### Data on crystals of three elements: minimum direct gaps

Calculations with GLLB-SC in GPAW 26.7.0 provided the minimum direct gaps for the 16 crystals of three elements in the following table. Structural relaxation preceded the calculations and was done with PBE. The column of mean atomic mass derives from the chemical formula rather than from the calculations.

| crystal | structure | minimum direct gap (eV) | mean atomic mass (u) |
|---|---|---|---|
| ScGaO3 | Cm | 5.25 | 32.5 |
| BiVO4 | I4_1/amd | 3.88 | 54.0 |
| Al3As2P | P3m1 | 3.38 | 43.6 |
| HfTiO4 | Pmmm | 3.82 | 48.4 |
| Ag2BrCl | R-3m | 2.04 | 82.8 |
| GePbI4 | C2/m | 2.58 | 131.2 |
| Sc2InN3 | Immm | 3.25 | 41.1 |
| BaCaH4 | Pmn2_1 | 5.76 | 30.2 |
| Cd2SeS | Cm | 1.74 | 84.0 |
| Hf3SnO8 | P4/mmm | 3.69 | 65.2 |
| SrHfO3 | Amm2 | 7.05 | 62.8 |
| Ca2HN | P-3m1 | 4.12 | 23.8 |
| CdHgS2 | R3m | 0.84 | 94.3 |
| Ca2PF | R-3m | 3.10 | 32.5 |
| WTeO6 | R-3 | 3.53 | 50.9 |
| CaMg2Sb2 | P-3m1 | 2.50 | 66.4 |

At 7.05 eV, the minimum direct gap of SrHfO3 is the largest in the table, while CdHgS2 has the smallest, 0.84 eV. In general, a larger minimum direct gap goes with a lower mean atomic mass in this table, though not in every case. This does not hold for SrHfO3 and Ca2PF. The minimum direct gap of SrHfO3 is larger (7.05 eV against 3.10 eV), while its mean atomic mass is higher (62.8 u against 32.5 u). Split by whether they contain hafnium, the crystals give mean values of minimum direct gap of 4.85 eV for the 3 that do and 3.23 eV for those that do not.